For 8 sheets that contain hafnium, the band gap and mean nearest-neighbour distance given below were calculated at the r2SCAN+rVV10 level using the unnamed code.

```json
[
  {"crystal": "HfSe2", "form": "4 layers", "band gap (eV)": 0.83, "mean nearest-neighbour distance (Å)": 2.669},
  {"crystal": "Hf4PtTeSeS8", "form": "single layer", "band gap (eV)": 0.34, "mean nearest-neighbour distance (Å)": 2.523},
  {"crystal": "Hf4PtSe2S8", "form": "single layer", "band gap (eV)": 1.22, "mean nearest-neighbour distance (Å)": 2.512},
  {"crystal": "Hf3SnSe8", "form": "single layer", "band gap (eV)": 0.00, "mean nearest-neighbour distance (Å)": 2.679},
  {"crystal": "HfS2", "form": "single layer", "band gap (eV)": 1.63, "mean nearest-neighbour distance (Å)": 2.543},
  {"crystal": "Hf3SnSe2S6", "form": "single layer", "band gap (eV)": 0.31, "mean nearest-neighbour distance (Å)": 2.567},
  {"crystal": "HfSn3S8", "form": "3 layers", "band gap (eV)": 1.16, "mean nearest-neighbour distance (Å)": 2.563},
  {"crystal": "HfBrN", "form": "single layer", "band gap (eV)": 2.53, "mean nearest-neighbour distance (Å)": 2.326}
]
```

- Of all entries, the mean nearest-neighbour distance is largest for Hf3SnSe8, at 2.679 Å, and smallest for HfBrN, at 2.326 Å.
- Band gap and mean nearest-neighbour distance broadly run against each other in this set, with a larger band gap usually matched by a smaller mean nearest-neighbour distance.
- The tendency does not hold for HfSn3S8 and Hf4PtTeSeS8. Although HfSn3S8 has a larger band gap (1.16 eV, against 0.34 eV for Hf4PtTeSeS8), its mean nearest-neighbour distance of 2.563 Å is larger than the 2.523 Å of Hf4PtTeSeS8.